**Table of maximum atomic spin moment, surface energy and work function for films that contain palladium**

Listed below are the maximum atomic spin moment, surface energy and work function of 6 films that contain palladium. The numbers come from calculations with PBE as the method and VASP as the code.

| crystal | crystal structure | film | max. spin moment of an atom (μB) | surface energy (J/m²) | work function (eV) |
|---|---|---|---|---|---|
| NiAg2Pd(110) | Pmmm | 6.9 Å | 0.674 | 1.0 | 4.81 |
| Co2Pd(11-20) | CdI2 type | 6.6 Å | 1.948 | 1.8 | 4.53 |
| Fe3Pd(010) | Cmmm | 6.3 Å | 2.896 | 1.8 | 4.80 |
| FeCoPd(100) | I4mm | 5.6 Å | 2.981 | 1.6 | 4.56 |
| FePd(11-20) | WC type | 6.8 Å | 3.086 | 1.6 | 4.39 |
| MnFeNiPd(100) | Ama2 | 8.6 Å | 3.891 | 1.5 | 4.49 |

As a rule, where the work function is larger, the maximum atomic spin moment is smaller. Compare Fe3Pd(010) with Co2Pd(11-20): although Fe3Pd(010) has the larger work function, 4.80 eV as opposed to 4.53 eV, its maximum atomic spin moment (2.896 μB) is larger than that of Co2Pd(11-20) (1.948 μB). The maximum atomic spin moment spans from 0.674 μB for NiAg2Pd(110) to 3.891 μB for MnFeNiPd(100).